Calculated band gaps for crystals of space group Cm

For this table I ran VASP with r2SCAN on 11 crystals of space group Cm and took their band gaps from the output. I should mention that the geometries were relaxed beforehand with PBE. I added the mean atomic mass for comparison, but it comes straight from the formula rather than from the calculations.

| crystal | mean atomic mass (u) | band gap (eV) |
|---|---|---|
| MnH4BrClO2 | 22.9 | 3.19 |
| ScAl2GaIn2N6 | 40.2 | 2.07 |
| Al5GaSb6 | 77.9 | 1.22 |
| Cd2SeS | 84.0 | 1.19 |
| Mg3Sn2PbSe3S3 | 70.9 | 0.81 |
| MgCd5O6 | 56.9 | 0.50 |
| Ge2SnTe3 | 107.8 | 0.47 |
| Si3Ge8Sn2Pb | 79.3 | 0.00 |
| Zr3Ti3WN7 | 49.9 | 0.00 |
| Si6Sn5C | 64.5 | 0.00 |
| CdCo2O3 | 46.4 | 0.00 |

I looked for a trend between mean atomic mass and band gap, but the values look scattered.